Exercise: comparing gap between filled and empty levels and maximum atomic spin moment across point defects in crystals that contain silicon

The table below lists the gap between filled and empty levels and maximum atomic spin moment of 7 point defects in crystals that contain silicon, all calculated with TASK in VASP. The structures were not relaxed with the same method: that step was done earlier with HSE06.

| crystal | crystal structure | defect | gap between filled and empty levels (eV) | max. spin moment of an atom (μB) |
|---|---|---|---|---|
| CdSiSnO5 | C2/c | Si vacancy, cell of 47 atoms | 0.2 | 0.4 |
| SiO2 | P6_322 | Br-doped, cell of 36 atoms | 2.3 | 0.2 |
| Si3N4 | P31c | Re-doped, cell of 28 atoms | 0.9 | 0.9 |
| HfSiO4 | I4_1/amd | Ir-doped, cell of 48 atoms | 0.6 | 0.7 |
| MgSiN2 | Pna2_1 | Se-doped, cell of 32 atoms | 1.7 | 0.2 |
| Si2SnN4 | Cc | O-doped, cell of 28 atoms | 0.8 | 0.3 |
| Bi2SiO5 | Cmc2_1 | Sb-doped, cell of 32 atoms | 1.0 | 0.2 |

Crystals with a larger gap between filled and empty levels mostly have a smaller maximum atomic spin moment. Not every pair follows this. Although Re-doped Si3N4 has a larger gap between filled and empty levels than the Si vacancy in CdSiSnO5 (0.9 eV against 0.2 eV), its maximum atomic spin moment is larger (0.9 μB against 0.4 μB).